Formation energy and Poisson's ratio of crystals of space group R3 from calculation

We calculated the formation energy and Poisson's ratio of 15 crystals of space group R3 with MACE-MPA-0+D3(BJ) in MACE, and the table collects the results.

```
crystal         formation energy (eV/atom)  Poisson's ratio
Sc4Al2GaInO12                        −3.14             0.29
Al3InO6                              −2.84             0.27
Sc2GaInO6                            −2.82             0.31
Na2TaNbO6                            −2.74             0.28
Mg2SiGeO6                            −2.68             0.25
Ce2CdSnO6                            −2.57             0.34
ScAlBi2O6                            −2.46             0.28
MgZn3Si2Sn2O12                       −2.17             0.36
AlIn3O6                              −2.12             0.30
LaGaBi2O6                            −2.09             0.36
MgZnSn2O6                            −2.05             0.32
GaIn2BiO6                            −1.75             0.33
Na2BiSbO6                            −1.64             0.30
SnPbI6                               −0.78             0.33
Cr2SiGeTe6                           −0.18             0.24
```

The 4 crystals that contain tin have a mean Poisson's ratio of 0.34, the others one of 0.29. Sorting the crystals by formation energy gives no clear pattern in their Poisson's ratio.